Crystals that contain manganese: calculated density, maximum atomic spin moment and volume per atom

What follows is a table of 6 crystals that contain manganese with their density, maximum atomic spin moment and volume per atom, each value calculated with PBEsol in GPAW.

```
crystal,structure,density (g/cm³),max. spin moment of an atom (μB),volume per atom (Å³)
KMnAgS2,I-4m2,4.045,4.07,21.841
Sc2MnS3,Immm,3.983,3.79,16.748
Mn3Zn4Re,P4/mmm,9.691,3.00,13.119
Mn6SiSnC2,P4/mmm,7.665,0.97,10.841
Mn3GaC,Pm-3m,7.628,1.31,10.735
MnW3B8,Pm,10.972,0.85,8.739
```

The largest maximum atomic spin moment belongs to KMnAgS2 and the smallest maximum atomic spin moment belongs to MnW3B8, with values of 4.07 μB and 0.85 μB. The maximum atomic spin moment follows the volume per atom fairly well, in the sense that crystals whose volume per atom is larger mostly have a larger maximum atomic spin moment too. Not every pair fits, though. Mn6SiSnC2 has a volume per atom of 10.841 Å³ and Mn3GaC one of 10.735 Å³, so Mn6SiSnC2 is the one with the larger volume per atom, and still its maximum atomic spin moment of 0.97 μB is smaller than the 1.31 μB of Mn3GaC.